### Computed density of states near the Fermi level and volume per atom for crystals of three elements

We calculated the density of states near the Fermi level and volume per atom of 8 crystals of three elements with PBE, running the calculations in VASP. The table gathers the results. The mean atomic mass was not calculated in the usual sense. You can get it from the formula alone. Calculations with PBE usually give volumes slightly above the measured ones, which leads to densities slightly below them.

```
crystal   structure  DOS within 0.2 eV of the Fermi level (states/eV per atom)  mean atomic mass (u)  volume per atom (Å³)
Al4CuAg      P4/mmm                                                      0.331                  46.6                  17.9
Ti3Al2Ga       P2/m                                                      0.863                  44.5                  16.0
Ti2InC     P6_3/mmc                                                      0.317                  55.6                  15.2
Zr2CrSi6       C222                                                      0.348                  44.8                  15.2
CoAuSi2      Pmc2_1                                                      0.329                  78.0                  14.2
Fe6SnAs       P-6m2                                                      0.604                  66.1                  13.3
ZnIr2C2      I4/mmm                                                      0.235                  94.8                  12.1
MnFe2Ni2       I4mm                                                      1.279                  56.8                  10.8
```

Sort the rows by volume per atom and the mean atomic mass mostly drops as you go, so a larger volume per atom usually means a lower mean atomic mass. The trend breaks for CoAuSi2 and MnFe2Ni2: CoAuSi2 has a larger volume per atom (14.2 Å³, against 10.8 Å³ for MnFe2Ni2), but the mean atomic mass of CoAuSi2 is higher, at 78.0 u against 56.8 u. For volume per atom, the table runs from 10.8 Å³ for MnFe2Ni2 up to 17.9 Å³ for Al4CuAg.